## Crystals of space group P4/mmm that contain platinum compared by mean nearest-neighbour distance and density

For 7 crystals of space group P4/mmm that contain platinum, the mean nearest-neighbour distance and density below were calculated with r2SCAN+rVV10 in the unnamed plane-wave code. Mean atomic masses are taken from the formula and were not calculated.

| crystal | mean nearest-neighbour distance (Å) | mean atomic mass (u) | density (g/cm³) |
|---|---|---|---|
| NiCu2Pt | 2.5650 | 95 | 13.1 |
| FeNiPt2 | 2.6414 | 126 | 15.7 |
| Be2PtRu | 2.4014 | 79 | 12.0 |
| Mn6NiPtN2 | 1.9951 | 61 | 10.0 |
| NiPt | 2.6092 | 127 | 16.3 |
| K2PtCl4 | 2.5629 | 59 | 3.5 |
| AlCuPt2 | 2.6351 | 120 | 14.7 |

NiPt has the highest density in the table (16.3 g/cm³), and K2PtCl4 has the lowest (3.5 g/cm³). Mean atomic mass and density put the crystals in exactly the same order. Averaged over the 4 crystals that contain nickel, the density is 13.8 g/cm³. The remaining crystals average 10.1 g/cm³.